## Table of crystals of space group P4/mmm with volume per atom, Fermi velocity, density of states near the Fermi level and density

The table below lists the volume per atom, Fermi velocity, density of states near the Fermi level and density of 10 crystals of space group P4/mmm, all calculated with LDA in SIESTA.

```
crystal  volume per atom (Å³)  mean Fermi velocity (×10⁵ m/s)  DOS within 0.2 eV of the Fermi level (states/eV per atom)  density (g/cm³)
MnSi2                   12.76                            5.21                                                       0.59              4.8
TiCrN2                   8.73                            4.09                                                       0.53              6.1
VCoSi2                  11.25                            2.08                                                       0.83              6.1
CuPbS2                  19.62                            5.36                                                       0.53              7.1
InTlP2                  22.25                            8.62                                                       0.37              7.1
MnSn2                   20.91                            4.47                                                       0.81              7.7
V3W                     13.37                            4.08                                                       1.35             10.5
AlCuPt2                 13.31                            6.06                                                       0.18             15.0
TaCo2Ir                 12.38                            3.22                                                       0.81             16.5
NiPt                    12.47                            2.91                                                       1.78             16.9
```

As a rough rule, crystals with a higher Fermi velocity here also tend to have a larger volume per atom, though not in every case. For TiCrN2 and NiPt, the Fermi velocity is 4.09 ×10⁵ m/s and 2.91 ×10⁵ m/s, and the volume per atom is 8.73 Å³ and 12.47 Å³. Here the crystal with the higher Fermi velocity has the smaller volume per atom, against the tendency. The volume per atom ranges from 8.73 Å³ for TiCrN2 up to 22.25 Å³ for InTlP2.